This table covers 10 films with (10-10) faces. It shows density of states near the Fermi level, work function, mean nearest-neighbour distance and surface energy. Each value is a PBE result from VASP 6.6.1.

```
crystal         crystal structure    film  DOS within 0.2 eV of the Fermi level (states/eV per atom)  work function (eV)  mean nearest-neighbour distance (Å)  surface energy (J/m²)
PdBi(10-10)             NiAs type  11.2 Å                                                        0.7               4.197                                2.834                   0.64
Hf2NbN3(10-10)              P-3m1   8.3 Å                                                        0.5               3.995                                2.116                   2.41
Hf(10-10)                     hcp  16.6 Å                                                        1.1               3.899                                3.104                   1.87
Mo2N(10-10)              P6_3/mmc   7.5 Å                                                        0.7               4.731                                2.124                   2.59
YAlNi(10-10)                P-62m  18.1 Å                                                        0.8               3.027                                2.661                   1.48
NiSb(10-10)             NiAs type  10.3 Å                                                        0.7               4.463                                2.556                   0.79
TiNbC2(10-10)                R-3m   3.6 Å                                                        0.4               3.581                                2.058                   2.78
ZrTaB2(10-10)                R-3m   4.8 Å                                                        0.7               4.434                                2.095                   2.78
Co2Rh(10-10)            CdI2 type   9.0 Å                                                        1.3               4.619                                2.445                   2.22
TiO(10-10)                  P-62m   7.3 Å                                                        0.7               3.516                                2.024                   1.88
```

- Crystals with a larger mean nearest-neighbour distance mostly have a lower surface energy. The trend is not strict.
- Take Mo2N(10-10) and TiO(10-10). Mo2N(10-10) has the larger mean nearest-neighbour distance, 2.124 Å against 2.024 Å. But its surface energy is higher, 2.59 J/m² against 1.88 J/m².
- Compare TiNbC2(10-10) with TiO(10-10). Their mean nearest-neighbour distance values, 2.058 Å and 2.024 Å, nearly match. Their surface energy values, 2.78 J/m² and 1.88 J/m², clearly do not.